### Results for crystals that contain selenium: density and band gap

The following table lists 15 crystals that contain selenium together with their density and band gap, values that were obtained from PBEsol calculations carried out in Quantum ESPRESSO.

```
crystal       structure  density (g/cm³)  band gap (eV)
Mg2TeSe           P-4m2             3.58           1.88
MgBeSe2           P-4m2             3.75           2.67
CaCrSe4        I4_1/amd             4.17           0.00
Sr3CaSe4          Pm-3m             4.48           2.00
BaSe2            I4/mmm             5.12           0.94
Cs2CdSe2O6         R-3m             5.20           3.76
MgHgSe2             R3m             5.78           0.18
InCuSe2           P-4m2             5.81           0.00
Pb2SeS            P-4m2             5.93           0.28
Cd2Pb2TeSeS2       Amm2             6.16           0.64
Zr3HfSe8          P-4m2             6.47           0.27
Ge2Pb3Se5          R-3m             7.58           0.00
SnPb2Se3         I4/mmm             7.72           0.00
PdSe             P4_2/m             7.88           0.00
Hg5TeSe4          I-4m2             7.99           0.00
```

The band gap and the density tend to run in opposite directions here: a larger band gap usually goes together with a lower density. Cd2Pb2TeSeS2 runs against this tendency: its band gap of 0.64 eV is larger than that of CaCrSe4 (0.00 eV), yet its density, 6.16 g/cm³, is higher than the 4.17 g/cm³ found for CaCrSe4. Of all the crystals listed, Hg5TeSe4 shows the highest density (7.99 g/cm³), while the lowest density belongs to Mg2TeSe (3.58 g/cm³). Averaging the density separately gives 4.37 g/cm³ for the 3 crystals that contain magnesium and 6.21 g/cm³ for the rest of the table.